**Density, Fermi velocity and mean nearest-neighbour distance of crystals that contain nickel**

For 12 crystals that contain nickel, I ran PBE calculations in GPAW and collected the density, Fermi velocity and mean nearest-neighbour distance in the table below. The mean atomic mass column needs no calculation, since it is fixed by the formula.

| crystal | structure | density (g/cm³) | mean atomic mass (u) | mean Fermi velocity (×10⁵ m/s) | mean nearest-neighbour distance (Å) |
|---|---|---|---|---|---|
| AlNi | R-3m | 5.6 | 43 | 6.2 | 2.510 |
| AlNi | WC type | 5.7 | 43 | 6.1 | 2.490 |
| NiSi | P6_3/mmc | 4.6 | 43 | 6.8 | 2.254 |
| TiAlCoNi | Pmmm | 6.3 | 48 | 3.1 | 2.515 |
| MnCoNiSi | F-43m | 7.3 | 50 | 2.9 | 2.459 |
| AlGaNi2 | Heusler | 7.2 | 54 | 7.0 | 2.518 |
| Ni2CuSn | F-43m | 9.2 | 75 | 6.0 | 2.598 |
| NiRuGe2 | P4/mmm | 9.4 | 76 | 4.0 | 2.585 |
| NiPtSiGe | P4mm | 10.4 | 89 | 5.9 | 2.459 |
| ZnNi2Re | Pmmm | 12.2 | 92 | 2.6 | 2.556 |
| Ni2Pt | Immm | 13.7 | 104 | 2.7 | 2.576 |
| CoNiW2 | Pmmm | 15.2 | 121 | 3.7 | 2.645 |

ZnNi2Re sits at the low end with a Fermi velocity of 2.6 ×10⁵ m/s, and AlGaNi2 at the high end with 7.0 ×10⁵ m/s. The density and the Fermi velocity tend to move in opposite directions in this table. Ni2CuSn and TiAlCoNi go against this: the density of Ni2CuSn is higher (9.2 g/cm³ against 6.3 g/cm³), yet its Fermi velocity is higher (6.0 ×10⁵ m/s against 3.1 ×10⁵ m/s).